### Computed maximum atomic spin moment and degree of spin polarisation near the Fermi level of selected crystals that contain chromium

This file covers 6 crystals that contain chromium. Their maximum atomic spin moment and degree of spin polarisation near the Fermi level are results of calculations with PBE in CP2K 2026.2, not measured values. Structural relaxation was carried out separately, with rev-vdW-DF2, before the properties were computed. The mean atomic mass is determined by the formula and is therefore independent of the method used.

```
crystal     structure  max. spin moment of an atom (μB)  mean atomic mass (u)  degree of spin polarisation (%)
CrWTe4          P-6m2                             2.828                124.37                               79
Ti2CrSe4S2       P3m1                             2.914                 58.64                               41
CrPtS4           P2/m                             2.931                 62.55                               31
Cr2TeI2O         Pmm2                             3.819                 83.57                               88
Cr2TeCl2O        Pmm2                             4.041                 53.08                               92
Cr2TeBr2O        Pmm2                             4.064                 67.90                               90
```

- Values of the maximum atomic spin moment lie between 2.828 μB, for CrWTe4, and 4.064 μB, for Cr2TeBr2O.
- A higher degree of spin polarisation near the Fermi level goes, for most of the crystals, with a larger maximum atomic spin moment.
- CrWTe4 and CrPtS4 run against the tendency: with a degree of spin polarisation near the Fermi level of 79 % against 31 %, CrWTe4 has the higher degree of spin polarisation near the Fermi level, whereas its maximum atomic spin moment, 2.828 μB against 2.931 μB, is smaller.

Whether all of these crystals can be made is beyond what such calculations show, and some of them exist only on paper.